# Table of elastic constant C33, formation energy and volume per atom for crystals that contain aluminium

The table below lists the elastic constant C33, formation energy and volume per atom of 10 crystals that contain aluminium, all calculated with HSE06 in the unnamed code.

| crystal | C33 (GPa) | formation energy (eV/atom) | volume per atom (Å³) |
|---|---|---|---|
| Al3CuP2Te2 (P-4m2) | 99.02 | −0.58 | 23.8 |
| Al3Ni2Ru (P4/mmm) | 360.39 | −0.80 | 12.3 |
| BaMgAl3 (I-4m2) | 91.51 | −0.24 | 25.1 |
| TiAl10W (P312) | 237.68 | −0.20 | 15.6 |
| Hf2AlN (R-3m) | 261.76 | −1.06 | 15.7 |
| V2Al (I4/mmm) | 252.25 | −0.28 | 13.9 |
| TiAlCu2 (P4/mmm) | 177.50 | −0.21 | 13.8 |
| AlGaCu2O4 (R-3m) | 541.85 | −1.80 | 10.5 |
| Cr2Al (I4/mmm) | 308.82 | 0.54 | 12.2 |
| Al4Co2RhRu (I4/mmm) | 401.96 | −0.81 | 12.2 |

Volume per atom and elastic constant C33 tend to move in opposite directions here. The crystals with a larger volume per atom mostly show a lower elastic constant C33. Hf2AlN and TiAlCu2 go against this. Hf2AlN has the larger volume per atom of the two (15.7 Å³ against 13.8 Å³), yet its elastic constant C33 is higher: 261.76 GPa against 177.50 GPa. The highest elastic constant C33 belongs to AlGaCu2O4 (541.85 GPa), the lowest to BaMgAl3 (91.51 GPa).

These results don't show whether each crystal can be made. Some have only been described on paper.